**Calculated defect formation energy and maximum shift of a host atom of point defects in crystals that contain oxygen**

Each of the 8 point defects in crystals that contain oxygen below appears with its defect formation energy and maximum shift of a host atom. The values come from calculations with SevenNet-l3i5 in SevenNet.

```
crystal,crystal structure,defect,defect formation energy (eV),max. shift of a host atom (Å)
Si3GeO8,C2/m,"Si vacancy (site 1 of 2), cell of 35 atoms",14.0,0.3
TiZnO3,R-3,"Ti vacancy, cell of 39 atoms",13.4,0.4
YNbO4,P2/c,"Y vacancy, cell of 23 atoms",12.8,0.8
Mg5ZnO6,Amm2,"Mg vacancy (site 2 of 5), cell of 47 atoms",7.4,0.2
Li2IrReO6,R3,"Ir-on-Li antisite (site 1 of 2), cell of 40 atoms",4.6,0.1
ScAl2GaO6,R3,"Ga-on-Al antisite (site 1 of 2), cell of 40 atoms",3.0,0.1
TiIrO4,P-42_1m,"Ir vacancy, cell of 23 atoms",2.9,0.2
HfSnO4,I4_1md,"Hf-on-Sn antisite, cell of 24 atoms",-5.8,0.0
```

The defect formation energy and the maximum shift of a host atom mostly rise together in this table. The Si vacancy in Si3GeO8 and the Y vacancy in YNbO4 run against this trend: the Si vacancy in Si3GeO8 has the higher defect formation energy (14.0 eV against 12.8 eV), yet its maximum shift of a host atom is smaller, 0.3 Å against 0.8 Å. The maximum shift of a host atom ranges from 0.0 Å for the Hf-on-Sn antisite in HfSnO4 to 0.8 Å for the Y vacancy in YNbO4.

The calculations treat the defects as neutral and take the pure elements as the source and sink of exchanged atoms.